## Films that contain zinc: ionisation energy and minimum direct gap

Calculated values of ionisation energy and minimum direct gap are given for 11 films that contain zinc. All calculations were carried out in GPAW 26.7.0 at the PBE0@PBE level. The crystal structures used here had been relaxed beforehand with PBEsol.

| crystal | crystal structure | film | ionisation energy (eV) | minimum direct gap (eV) |
|---|---|---|---|---|
| ZnCdF4(100) | Cmmm | 13.9 Å | 10.407 | 5.39 |
| ZnCdTe2(11-20) | R3m | 8.9 Å | 6.087 | 3.07 |
| ZnCl2(100) | Pna2_1 | 12.8 Å | 8.594 | 5.52 |
| ZnP2(001) | – | 14 Å, P at the surface | 5.871 | 3.23 |
| K4ZnAs2(11-20) | R-3m | 8.5 Å | 3.639 | 1.48 |
| ZnO(001) | rock salt | 6.4 Å | 6.872 | 4.50 |
| ZnSe2(110) | Pa-3 | 8.8 Å | 6.159 | 2.61 |
| Zn3AsP5(001) | – | 14 Å, As at the surface | 5.580 | 3.14 |
| Zn2Cd2TeSe3(010) | Cm | 6.3 Å | 6.537 | 3.35 |
| MgZnO2(010) | Cm | 6.5 Å | 7.577 | 4.64 |
| Zn3Hg2S5(11-20) | – | 8 Å, S at the surface | 6.910 | 3.15 |

At the upper end of the range of minimum direct gap lies ZnCl2(100) with 5.52 eV. At the lower end lies K4ZnAs2(11-20) with 1.48 eV. The minimum direct gap and the ionisation energy largely increase together: the higher the ionisation energy, the larger the minimum direct gap in most cases. One deviation is found for ZnSe2(110) and ZnP2(001). The ionisation energy is 6.159 eV for ZnSe2(110) and 5.871 eV for ZnP2(001), while the minimum direct gap is 2.61 eV and 3.23 eV, so the minimum direct gap of ZnSe2(110) is smaller despite its higher ionisation energy.